# Computed lattice parameter a and formation energy of selected crystals of space group P3m1 that contain selenium

For 8 crystals of space group P3m1 that contain selenium, the lattice parameter a and formation energy were calculated with GPAW at the PBE+D3(BJ) level and are given in the table. The column of mean atomic mass is derived from the formula of each crystal rather than calculated.

| crystal | mean atomic mass (u) | a (Å) | formation energy (eV/atom) |
|---|---|---|---|
| In8Te3Se3S2 | 100.1 | 4.09 | -0.41 |
| PtSn2Te3SeS2 | 106.5 | 3.93 | -0.28 |
| Ga8Te3Se3S2 | 77.6 | 3.86 | -0.47 |
| TiSn2Te3Se3 | 100.6 | 3.83 | -0.42 |
| Al8Te3Se3S2 | 56.2 | 3.81 | -0.53 |
| Hf5Te3Se7 | 121.9 | 3.76 | -1.18 |
| TaSn2Se3S3 | 83.5 | 3.62 | -0.58 |
| TiWTe2Se2 | 107.5 | 3.45 | -0.54 |

There is a tendency for the formation energy to be higher in crystals whose lattice parameter a is larger. This does not hold for Hf5Te3Se7 and TiWTe2Se2: Hf5Te3Se7 has the larger lattice parameter a of the two, 3.76 Å compared with 3.45 Å, while its formation energy of -1.18 eV/atom is lower than the -0.54 eV/atom of TiWTe2Se2. The 5 crystals that contain sulfur have a mean formation energy of -0.45 eV/atom. For the others, the mean is -0.71 eV/atom. PtSn2Te3SeS2 has the highest formation energy (-0.28 eV/atom) and Hf5Te3Se7 the lowest (-1.18 eV/atom).